Calculated maximum gap near the Fermi level, outward shift of the neighbours and maximum atomic spin moment are given below for 12 tantalum vacancies. All values were obtained with PBE using VASP 6.6.1.

| crystal | crystal structure | defect | max. gap near the Fermi level (eV) | mean outward shift of neighbours (Å) | max. spin moment of an atom (μB) |
|---|---|---|---|---|---|
| LaTaO4 | P2_1/c | Ta vacancy, cell of 23 atoms | 2.47 | -0.2 | 0.3 |
| TaCu3Se4 | P-43m | Ta vacancy, cell of 31 atoms | 1.13 | -0.1 | 0.1 |
| Ta2O5 | C2/m | Ta vacancy, cell of 27 atoms | 1.81 | 0.0 | 1.1 |
| KTaO3 | P4/mmm | Ta vacancy, −1% biaxial strain in the (001) plane, cell of 29 atoms | 2.60 | 0.1 | 0.6 |
| LiTa2AgO6 | R3 | Ta vacancy (site 2 of 2), cell of 39 atoms | 2.07 | 0.2 | 0.3 |
| TaInO4 | P2/c | Ta vacancy, cell of 23 atoms | 2.95 | 0.2 | 0.8 |
| ScTaSi2O8 | I-4m2 | Ta vacancy, cell of 47 atoms | 3.17 | 0.2 | 0.3 |
| Li2TaSbO6 | R-3 | Ta vacancy, cell of 39 atoms | 2.57 | 0.2 | 0.5 |
| TaNbO5 | P2_1/m | Ta vacancy, cell of 27 atoms | 1.47 | 0.2 | 0.8 |
| LiTaO3 | R3c | Ta vacancy, cell of 39 atoms | 2.35 | 0.3 | 0.8 |
| KLiTa2O6 | Pmm2 | Ta vacancy, cell of 29 atoms | 1.94 | 0.3 | 0.4 |
| LaYTa2O8 | P2 | Ta vacancy (site 2 of 2), cell of 23 atoms | 2.72 | 0.4 | 0.2 |

The maximum atomic spin moment ranges from 0.1 μB for the Ta vacancy in TaCu3Se4 to 1.1 μB for the Ta vacancy in Ta2O5. No clear trend links the maximum atomic spin moment to the maximum gap near the Fermi level among these crystals.